The table lists the volume per atom and effective electron mass of 9 crystals that contain lead. The values were calculated with rVV10 in the unnamed code.

| crystal | volume per atom (Å³) | electron mass (mₑ) |
|---|---|---|
| PbH9C3Cl (P2_1/m) | 11.578 | 0.696 |
| PbH9C3I (P2_1/m) | 12.965 | 0.662 |
| NbPb2BiO6 (Pmm2) | 17.364 | 0.524 |
| Pb3SeO6 (Cmcm) | 19.541 | 0.653 |
| PbO (Pbcm) | 19.974 | 0.311 |
| Pb2SO (Pmc2_1) | 25.116 | 0.431 |
| Ge5Sn2PbTe2Se6 (Cm) | 28.174 | 0.280 |
| Ge2Pb2TeSe2S (Pm) | 28.652 | 0.347 |
| PbBr2 (P6_3mc) | 35.508 | 0.396 |

The volume per atom ranges from 11.578 Å³ for PbH9C3Cl to 35.508 Å³ for PbBr2. The table shows a tendency. The larger the effective electron mass, the smaller the volume per atom, in most cases. Compare PbBr2 and PbO. The effective electron mass is 0.396 mₑ for PbBr2 and 0.311 mₑ for PbO. The volume per atom is 35.508 Å³ for PbBr2 and 19.974 Å³ for PbO. So PbBr2 has the larger effective electron mass but the larger volume per atom.